Below are 9 films with (110) faces with their work function and density of states near the Fermi level, as calculated using GPAW 26.7.0 with SCAN. Before these calculations, all structures were relaxed using PBEsol.

| crystal | crystal structure | film | work function (eV) | DOS within 0.2 eV of the Fermi level (states/eV per atom) |
|---|---|---|---|---|
| TaAl(110) | P4/mmm | 11.9 Å | 4.20 | 0.53 |
| Al2CuAg(110) | P4mm | 7.9 Å | 4.42 | 0.37 |
| NbWGe4(110) | C2/m | 12.4 Å | 4.91 | 0.45 |
| Ca(110) | fcc | 17.4 Å | 2.91 | 1.20 |
| W(110) | bcc | 6.7 Å | 4.93 | 0.82 |
| Ge3Sn4(110) | C2/m | 8.0 Å | 4.29 | 0.40 |
| NbC(110) | zinc blende | 10.2 Å | 3.94 | 0.38 |
| Lu2MgGa(110) | Heusler | 7.5 Å | 3.96 | 0.74 |
| Ta2W3Si10(110) | – | 11 Å, Ta at the surface | 3.79 | 0.46 |

In this set, knowing the density of states near the Fermi level of a crystal says little about its work function. Of all entries, W(110) has the largest work function at 4.93 eV, while Ca(110) has the smallest at 2.91 eV. Of the crystals in the table, 3 contain tungsten. Their mean work function is 4.54 eV, compared with 3.95 eV for the remainder.